## Results for crystals of space group R-3: band gaps

Calculations with optB88-vdW, run in VASP 6.6.1, provide the band gaps of the 12 crystals of space group R-3 below. The calculations use crystal structures relaxed beforehand with another method, PBEsol. The calculations do not produce the mean atomic mass. The formula alone determines it. These calculations say nothing about whether every crystal listed here can be made, and some are known only on paper.

| crystal | band gap (eV) | mean atomic mass (u) |
|---|---|---|
| ZnSnO3 | 1.5 | 46.4 |
| Sc2O3 | 4.2 | 27.6 |
| Ga2O3 | 2.8 | 37.5 |
| Mn3RuS8 | 0.0 | 43.5 |
| NiMo6Se8 | 0.0 | 84.4 |
| Pt2Bi3Sb | 0.0 | 189.8 |
| Cu2IrReN6 | 0.0 | 59.0 |
| Li2TaNbO6 | 2.9 | 38.4 |
| CaSnO3 | 3.2 | 41.4 |
| Al3GaS6 | 1.3 | 34.3 |
| Mn3RuSe8 | 0.0 | 74.8 |
| BaZrB2O6 | 4.4 | 34.6 |

The mean atomic mass and the band gap mostly run in opposite directions: a higher mean atomic mass usually comes with a smaller band gap. One exception involves CaSnO3 and Al3GaS6. The mean atomic mass of CaSnO3 (41.4 u) exceeds that of Al3GaS6 (34.3 u), while its band gap (3.2 eV) is larger than that of Al3GaS6 (1.3 eV). Compare Al3GaS6 and BaZrB2O6. Their mean atomic masses almost agree, 34.3 u against 34.6 u, but their band gaps differ clearly, 1.3 eV against 4.4 eV. The mean band gap is 3.2 eV for the 6 crystals that contain oxygen and 0.2 eV for all other entries.